We calculated the surface energy and band gap of 9 films that contain arsenic with PBEsol. The runs were done in Quantum ESPRESSO. The table shows the results.

```
crystal,crystal structure,film,surface energy (J/m²),band gap (eV)
In5SbAs2P2(100),I-4m2,4.3 Å,0.47,1.1
PdAs2O6(11-20),P-31m,4.9 Å,0.47,1.7
Ga3SbAsP(010),Imm2,8.1 Å,0.63,0.6
Ga5As4P(11-20),R3m,7.9 Å,0.70,0.9
AlGa4As3P2(11-20),R3m,7.9 Å,0.75,1.0
Ga3AsPN(010),Cm,5.5 Å,0.84,0.6
AlGa4As5(100),I-4,18.0 Å,1.01,0.9
SrCaNi4As4(010),C2/m,6.1 Å,1.11,0.0
Nb2AsP(010),Pc,9.6 Å,2.17,0.0
```

The band gap and the surface energy tend to move in opposite directions. A larger band gap mostly goes with a lower surface energy. One exception is AlGa4As3P2(11-20). It has a larger band gap than Ga3SbAsP(010) (1.0 eV against 0.6 eV), but a higher surface energy (0.75 J/m² against 0.63 J/m²).